The table below holds the mean nearest-neighbour distance and Young's modulus of 12 crystals of space group P4/mmm, obtained from MACE-MPA-0 calculations performed in MACE 0.3.16.

<table>
<tr><th>crystal</th><th>mean nearest-neighbour distance (Å)</th><th>Young's modulus (GPa)</th></tr>
<tr><td>Co6PtRuC2</td><td>2.027</td><td>279.2</td></tr>
<tr><td>Mn6AlAuC2</td><td>2.106</td><td>217.6</td></tr>
<tr><td>Ba4HfNb2SnO12</td><td>2.259</td><td>197.1</td></tr>
<tr><td>Li5ZrAs2N</td><td>2.273</td><td>101.0</td></tr>
<tr><td>Al4CoRh</td><td>2.467</td><td>173.7</td></tr>
<tr><td>FeNi6Pt</td><td>2.512</td><td>245.1</td></tr>
<tr><td>Fe5Co2Pd3</td><td>2.557</td><td>166.4</td></tr>
<tr><td>KNaH2</td><td>2.648</td><td>34.5</td></tr>
<tr><td>Al5Ni</td><td>2.660</td><td>90.7</td></tr>
<tr><td>Co2AuSn</td><td>2.703</td><td>121.6</td></tr>
<tr><td>CdHgS2</td><td>2.774</td><td>65.4</td></tr>
<tr><td>SrHfZn2</td><td>2.998</td><td>78.7</td></tr>
</table>

The largest mean nearest-neighbour distance belongs to SrHfZn2 (2.998 Å), the smallest to Co6PtRuC2 (2.027 Å). In most cases, the mean nearest-neighbour distance is smaller where the Young's modulus is higher. The trend does not hold for FeNi6Pt and Ba4HfNb2SnO12. Although the Young's modulus of FeNi6Pt is higher (245.1 GPa versus 197.1 GPa), its mean nearest-neighbour distance, 2.512 Å, is larger than that of Ba4HfNb2SnO12, 2.259 Å.